Calculated minimum direct gap, minimum optical phonon frequency and effective electron mass for crystals that contain magnesium

The values in this table are minimum direct gap, minimum optical phonon frequency and effective electron mass for 12 crystals that contain magnesium, calculated in SIESTA at the PBEsol+D3(BJ) level.

| crystal | minimum direct gap (eV) | min. optical phonon at Γ (cm⁻¹) | electron mass (mₑ) |
|---|---|---|---|
| Mg4CdTeS4 (R3m) | 0.74 | 15 | 0.198 |
| Mg2HgTe2Se (I-4m2) | 1.01 | 21 | 0.101 |
| MgCd3Se2S2 (R3m) | 1.01 | 26 | 0.120 |
| MgZnSe2 (P6_3mc) | 1.83 | 28 | 0.133 |
| MgCd4Se5 (I-4m2) | 1.01 | 32 | 0.092 |
| MgZnSe2 (P3m1) | 1.82 | 49 | 0.137 |
| Ba2MgO3 (P-3m1) | 2.25 | 68 | 0.518 |
| KMgSb (P4/nmm) | 1.40 | 77 | 0.254 |
| KMgAs (P4/nmm) | 1.56 | 107 | 0.153 |
| KMgP (P4/nmm) | 2.12 | 117 | 0.282 |
| Mg2SeS (R-3m) | 2.79 | 148 | 0.299 |
| Ca2MgO3 (P-3m1) | 4.49 | 175 | 0.641 |

The minimum direct gap and the minimum optical phonon frequency broadly move together here. A larger minimum direct gap usually means a higher minimum optical phonon frequency, though not in every case. The trend does not hold everywhere. MgZnSe2 (P6_3mc) has a larger minimum direct gap than KMgSb (1.83 eV vs. 1.40 eV), and still its minimum optical phonon frequency (28 cm⁻¹) is lower than that of KMgSb (77 cm⁻¹). The minimum optical phonon frequency decreases step by step along KMgP 117 cm⁻¹, KMgAs 107 cm⁻¹, KMgSb 77 cm⁻¹, where one element goes down the group.